The following table gives the distance to the site's neighbours and change in volume per atom for 8 niobium-doped crystals. Every entry is the result of a PBEsol calculation performed with the unnamed code.

| crystal | crystal structure | defect | mean distance to neighbours (Å) | change in volume (%) |
|---|---|---|---|---|
| ScV2AgO7 | C2 | Nb-doped, cell of 33 atoms | 1.86 | 0.9 |
| Mg2VO4 | spinel | Nb-doped, cell of 28 atoms | 1.86 | 2.3 |
| Ti4O5 | I4/m | Nb-doped, cell of 36 atoms | 2.13 | 0.9 |
| Hf2Ti3CN4 | R-3m | Nb-doped, cell of 40 atoms | 2.18 | 0.6 |
| ZnS | P6_3mc | Nb-doped, cell of 48 atoms | 2.39 | 0.9 |
| Ge | diamond | Nb-doped, cell of 32 atoms | 2.52 | 1.0 |
| TaW | P2/m | Nb-doped, cell of 32 atoms | 2.77 | 0.0 |
| HfZn2 | cubic Laves | Nb-doped, cell of 24 atoms | 3.00 | −1.1 |

Of the crystals in the table, Nb-doped Mg2VO4 has the largest change in volume per atom, 2.3 %, and Nb-doped HfZn2 the smallest, −1.1 %. Looking down the table, I see that the crystals with a larger change in volume per atom mostly show a smaller distance to the site's neighbours. A counterexample: Nb-doped Ge (change in volume per atom 1.0 %, distance to the site's neighbours 2.52 Å) and Nb-doped ScV2AgO7 (change in volume per atom 0.9 %, distance to the site's neighbours 1.86 Å). The change in volume per atom of Nb-doped Ge is larger, yet its distance to the site's neighbours is larger.